Using VASP, v2-sregTM calculations were carried out for 7 crystals that contain oxygen. The table holds their calculated effective electron mass and band gap. The calculations used structures relaxed beforehand with HSE06.

```json
[
  {"crystal": "CaPb2O5 (C2/c)", "electron mass (mₑ)": 0.226, "band gap (eV)": 0.639},
  {"crystal": "CaSn2O5 (C2/c)", "electron mass (mₑ)": 0.302, "band gap (eV)": 1.907},
  {"crystal": "ZrSiGeSnO8 (I-4m2)", "electron mass (mₑ)": 0.418, "band gap (eV)": 3.368},
  {"crystal": "CaSi2O5 (C2/c)", "electron mass (mₑ)": 0.457, "band gap (eV)": 5.196},
  {"crystal": "SiO2 (C222_1)", "electron mass (mₑ)": 0.573, "band gap (eV)": 5.580},
  {"crystal": "Zr2TiSnO8 (C222)", "electron mass (mₑ)": 3.274, "band gap (eV)": 3.472},
  {"crystal": "TiSiO4 (F-43m)", "electron mass (mₑ)": 3.489, "band gap (eV)": 4.383}
]
```

The effective electron mass was largest for TiSiO4, with 3.489 mₑ, and smallest for CaPb2O5, with 0.226 mₑ. Crystals with a larger effective electron mass mostly had a larger band gap as well. An exception appeared between Zr2TiSnO8 and CaSi2O5. The effective electron mass was 3.274 mₑ for Zr2TiSnO8 and 0.457 mₑ for CaSi2O5, but the band gap was 3.472 eV and 5.196 eV, so the band gap of Zr2TiSnO8 was smaller. The comparison of TiSiO4 with SiO2 also went against the tendency: with the larger effective electron mass of the two (3.489 mₑ against 0.573 mₑ), TiSiO4 still had the smaller band gap (4.383 eV against 5.580 eV). For the 3 entries that contain calcium, the mean effective electron mass came to 0.328 mₑ. For the others it came to 1.938 mₑ.